## Data on crystals of space group P4/mbm that contain oxygen: band gap and lattice parameter a

This table collects calculated band gap and lattice parameter a for 16 crystals of space group P4/mbm that contain oxygen, obtained with PBE as implemented in VASP.

| crystal | band gap (eV) | a (Å) |
|---|---|---|
| Sr2HfRuO6 | 0.00 | 5.6608 |
| Sr2RuSnO6 | 0.00 | 5.6106 |
| Sr2ZrRuO6 | 0.00 | 5.6755 |
| NaNbO3 | 1.66 | 5.5360 |
| AgNbO3 | 1.05 | 5.5812 |
| SrHfO3 | 3.70 | 5.7820 |
| SnPbO3 | 1.42 | 5.7683 |
| HfPbO3 | 2.25 | 5.8178 |
| SrTiO3 | 1.80 | 5.5726 |
| SrNbO3 | 0.00 | 5.7236 |
| SrSnO3 | 1.38 | 5.7446 |
| Sr2TiRuO6 | 0.00 | 5.5506 |
| PbTiO3 | 1.64 | 5.6126 |
| NaTaO3 | 2.29 | 5.5481 |
| Sr2ZrPbO6 | 1.15 | 5.8786 |
| NbRuPb2O6 | 0.00 | 5.7139 |

In this set of crystals, the lattice parameter a does not follow the band gap in any clear way.

As is usual for PBE, the band gaps here are likely smaller than measured.